# Volume per atom and density of crystals of three elements

Calculated values of volume per atom and density for 10 crystals of three elements follow. Method: PBE. Program: VASP 6.6.1. The mean atomic mass is not calculated but follows from the formula.

```
crystal	mean atomic mass (u)	volume per atom (Å³)	density (g/cm³)
In2Te2O (Imm2)	100.17	33.2	5.01
Cd3HgTe4 (P-4m2)	131.03	36.5	5.97
Nd2Hf2F (P4/mmm)	132.89	27.4	8.04
AlSbSe4 (F-43m)	77.44	23.1	5.58
Be3Te2Se (Imm2)	60.20	20.8	4.79
Cs4La3B (Im-3m)	119.90	46.1	4.32
Li2AlH5 (P3m1)	5.74	8.3	1.14
IrRuSi3 (I4mm)	75.51	13.6	9.25
SiB5C (C2/m)	13.45	8.9	2.52
ScHfS3 (P4mm)	63.93	25.4	4.17
```

As a rule, the density is higher where the mean atomic mass is higher. The tendency fails for Cs4La3B compared with IrRuSi3: mean atomic mass 119.90 u against 75.51 u, yet density 4.32 g/cm³ against 9.25 g/cm³, so its density is lower despite its higher mean atomic mass. Density is mean atomic mass over volume per atom. For Cs4La3B the volume per atom is 46.1 Å³, for IrRuSi3 only 13.6 Å³, so Cs4La3B is less dense despite its heavier atoms.